Here we compare 7 point defects in crystals that contain silicon. For each, the table gives the change in volume per atom and distance to the site's neighbours. These were calculated with PBEsol, using GPAW.

```
crystal,crystal structure,defect,change in volume (%),mean distance to neighbours (Å)
Pd2Si,P-62m,16.7% Bi,5.96,2.69
SiGe7,C2/m,7.14% Sb,3.86,2.65
SiGe,Amm2,"6.25% Sb, +1.5% biaxial strain in the (10-10) plane",0.72,2.61
Si3Ge,P-4m2,"In-doped, cell of 32 atoms",1.31,2.52
Si3Ge2SnC2,P3m1,"In-doped, cell of 32 atoms",-0.25,2.24
WSi2,I4/mmm,"10% Sn, +2% biaxial strain in the (001) plane",2.05,2.73
Si3Sn,P3m1,"Sb-doped, cell of 36 atoms",0.13,2.57
```

The distance to the site's neighbours and the change in volume per atom tend to go together. A larger distance to the site's neighbours mostly comes with a larger change in volume per atom. An exception appears with SiGe with 6.25% Sb and In-doped Si3Ge. Of the two, SiGe with 6.25% Sb has the larger distance to the site's neighbours: 2.61 Å versus 2.52 Å. Its change in volume per atom, however, is smaller: 0.72 % versus 1.31 %. The range of the change in volume per atom runs from -0.25 % for In-doped Si3Ge2SnC2 to 5.96 % for Pd2Si with 16.7% Bi.